Computed formation energy and bulk modulus for a set of crystals that contain aluminium

Listed below are 21 crystals that contain aluminium with their formation energy and bulk modulus. All values were computed with MACE-MPA-0 using MACE 0.3.16.

| crystal | structure | formation energy (eV/atom) | bulk modulus (GPa) |
|---|---|---|---|
| Al4Ni2PtIr | Pmm2 | −0.79 | 193.8 |
| Nb3Al | R-3m | −0.15 | 176.0 |
| Al2B2AsPN2 | P3m1 | −0.64 | 128.8 |
| SrHfAl2O6 | P-3m1 | −3.12 | 149.8 |
| Sc2AlN3 | P-3m1 | −1.68 | 213.9 |
| Al2GaB3As6 | P3m1 | 0.02 | 75.2 |
| ZrAlWC | P6_3mc | −0.39 | 153.7 |
| Li3AlGa2O6 | P31m | −2.20 | 88.7 |
| Al2FeB6 | C2/m | −0.05 | 244.7 |
| BaAl2Ga2 | Imm2 | −0.35 | 50.0 |
| HfAl2CdO6 | P-3m1 | −2.76 | 162.7 |
| Al5Co | P2/m | −0.11 | 103.1 |
| Al2Co | P2/m | −0.34 | 140.8 |
| CrAlWC | P6_3mc | −0.17 | 210.3 |
| GdAlO3 | C2/m | −3.37 | 139.8 |
| TiAl4W | F-43m | −0.11 | 200.7 |
| YSc3AlGaN6 | C2 | −1.36 | 114.3 |
| NbAlO4 | Pbcn | −2.90 | 208.0 |
| TaNb3Al4O16 | Immm | −2.91 | 198.2 |
| Hf4AlGa3 | Pmmm | −0.39 | 108.9 |
| Ta4Al11Rh | C222 | −0.37 | 171.2 |

The data show no systematic dependence of formation energy on bulk modulus. Extremes of bulk modulus: maximum 244.7 GPa (Al2FeB6), minimum 50.0 GPa (BaAl2Ga2).